### Elemental crystals: Debye temperature, Poisson's ratio and minimum optical phonon frequency from calculation

This table gathers Debye temperature, Poisson's ratio and minimum optical phonon frequency for 7 elemental crystals. All of them came from PET-OMat-S calculations run in UPET 0.3.1.

| crystal | elastic Debye temperature (K) | Poisson's ratio | min. optical phonon at Γ (cm⁻¹) |
|---|---|---|---|
| Co (hcp) | 479.08 | 0.24 | 154 |
| Li (hcp) | 337.29 | 0.35 | 123 |
| Y (hcp) | 209.74 | 0.27 | 77 |
| Ag (hcp) | 201.28 | 0.37 | 66 |
| Hf (P6/mmm) | 232.65 | 0.27 | 49 |
| Au (hcp) | 109.04 | 0.45 | 37 |
| Au (P6_3/mmc) | 95.54 | 0.46 | 21 |

Broadly, the crystals with the higher Debye temperatures were also those with the higher minimum optical phonon frequencies. Not every pair followed this tendency. Hf had the higher Debye temperature (232.65 K against 209.74 K for Y), yet its minimum optical phonon frequency was lower: 49 cm⁻¹ against 77 cm⁻¹. At one end of the range was Co, with a minimum optical phonon frequency of 154 cm⁻¹. At the other was Au (P6_3/mmc), with 21 cm⁻¹.